## Crystals that contain bismuth: calculated density and mean nearest-neighbour distance

Calculations with SevenNet-l3i5 in SevenNet provided the density and mean nearest-neighbour distance of 13 crystals that contain bismuth, which are listed in the table below.

| crystal | structure | density (g/cm³) | mean nearest-neighbour distance (Å) |
|---|---|---|---|
| KBiTe2 | R-3m | 5.5 | 3.281 |
| Cs3BiSbBr9 | P3m1 | 4.1 | 3.057 |
| MnCoBi2Sb2 | Pm | 9.2 | 2.619 |
| NaBiCl2F2 | P4mm | 5.2 | 2.560 |
| InPd6BBi | P-6 | 11.1 | 2.531 |
| BaBiO3 | Fm-3m | 7.5 | 2.370 |
| K2NbBiO6 | Fm-3m | 5.5 | 2.206 |
| Sr2TaBiO6 | R-3 | 7.2 | 2.146 |
| AlSn2BiO6 | Fm-3m | 7.2 | 2.121 |
| NbBiO4 | I-4m2 | 6.2 | 2.060 |
| AlBiO3 | R3 | 7.5 | 2.037 |
| BiAsO4 | Cmmm | 7.3 | 1.951 |
| NbBiH2O6 | R-3 | 6.7 | 1.584 |

The highest density in the table belongs to InPd6BBi (11.1 g/cm³), the lowest to Cs3BiSbBr9 (4.1 g/cm³). Within this set, the mean nearest-neighbour distance does not follow the density in any clear way.